**Crystals of space group R32: effective electron mass and band gap**

So far, 8 crystals of space group R32 have been calculated with SCAN in VASP 6.6.1, and their effective electron mass and band gap are listed in the table. As input, the calculations used structures previously relaxed with PBE. Only the mean atomic mass does not come from the calculations, since it follows directly from the formula.

```
crystal   electron mass (mₑ)  band gap (eV)  mean atomic mass (u)
YScAl2O6                3.11           4.50                    28
LuYO3                   0.44           4.75                    62
ZnSnO3                  0.20           1.48                    46
LaYAl2O6                1.24           5.14                    38
LuYAl2O6                1.13           5.88                    41
AlInO3                  0.27           2.88                    38
ScInO3                  0.36           3.25                    42
LaYGa2O6                0.49           4.10                    46
```

Among these crystals, LuYAl2O6 has the largest band gap (5.88 eV) and ZnSnO3 the smallest (1.48 eV). Where the band gap is larger, the effective electron mass is usually larger too. For LuYAl2O6 and YScAl2O6, things go the other way: LuYAl2O6 leads in band gap with 5.88 eV against 4.50 eV, but its effective electron mass is smaller, at 1.13 mₑ compared with 3.11 mₑ. Averaged over the 5 crystals that contain yttrium, the band gap is 4.87 eV, compared with 2.54 eV for all others.